### Values of density and volume per atom in a set of crystals that contain cobalt

For 12 crystals that contain cobalt, the density and volume per atom were calculated with PET-OMat-S using UPET 0.3.1, and the results are collected below.

```
crystal     structure  density (g/cm³)  volume per atom (Å³)
CoPd               Pm            10.28                13.357
Fe3Co            Immm             8.15                11.529
CoPtSiGe       P2_1/m            10.30                14.304
TiCoIr2          P4mm            14.36                14.204
Li6CoSn2        P-62m             3.49                17.871
CoWAs          P4/nmm            12.81                13.724
Zr2Co2BiSb      P-4m2             8.95                19.513
CoNiSiGe         Pmm2             7.39                12.263
CoPdSiGe           Pm             7.87                14.039
TiCoCuPt         P4mm            11.29                13.435
Mn2CoNiGe2      P-6m2             8.31                12.419
Al6CoNiRu        P3m1             4.46                15.737
```

TiCoIr2 has the highest density (14.36 g/cm³) and Li6CoSn2 the lowest density (3.49 g/cm³). Compared across the table, volume per atom and density follow no evident pattern. The density of a crystal is its mean atomic mass over its volume per atom. For mass in u and volume in Å³, the factor 1.6605 converts the ratio to g/cm³. TiCoIr2 and CoPdSiGe nearly match in volume per atom (14.204 Å³, 14.039 Å³) but not in density (14.36 g/cm³, 7.87 g/cm³). The mean density is 6.72 g/cm³ among the 3 crystals that contain nickel and 9.72 g/cm³ among the rest.